This file covers 12 crystals of space group I-4m2. Their shear modulus, density, longitudinal speed of sound and bulk modulus are results of calculations with Stillinger-Weber in LAMMPS, not measured values.

\begin{tabular}{lrrrr}
\hline
crystal & shear modulus (GPa) & density (g/cm³) & longitudinal speed of sound (km/s) & bulk modulus (GPa) \\
\hline
Hg3Te2S & 16.18 & 8.05 & 2.96 & 48.8 \\
Hg5TeSe4 & 17.22 & 8.23 & 2.96 & 48.9 \\
CdHgTeSe & 19.98 & 7.01 & 3.24 & 46.9 \\
Zn4HgS5 & 20.71 & 4.97 & 4.53 & 74.7 \\
Hg7Se2S5 & 22.44 & 7.87 & 3.44 & 63.1 \\
Hg5SeS4 & 22.94 & 7.82 & 3.49 & 64.6 \\
Cd5TeSe4 & 27.71 & 5.78 & 3.88 & 50.4 \\
CdHgSeS & 28.12 & 6.67 & 3.79 & 58.3 \\
Cd2HgSeS2 & 31.90 & 6.09 & 4.12 & 60.6 \\
Cd3Hg2SeS4 & 31.97 & 6.15 & 4.09 & 60.4 \\
Zn8Te4Se3S & 32.30 & 5.35 & 4.77 & 78.6 \\
Zn5Te2SeS2 & 33.15 & 5.02 & 5.09 & 86.0 \\
\hline
\end{tabular}

The mean longitudinal speed of sound is 4.80 km/s for the 3 crystals that contain zinc and 3.55 km/s for the rest of the table. Across the table, the density mostly falls as the longitudinal speed of sound rises, though not in every case. One case that departs from this is Hg7Se2S5, whose longitudinal speed of sound of 3.44 km/s exceeds the 3.24 km/s of CdHgTeSe, while its density of 7.87 g/cm³ is higher than the 7.01 g/cm³ of CdHgTeSe.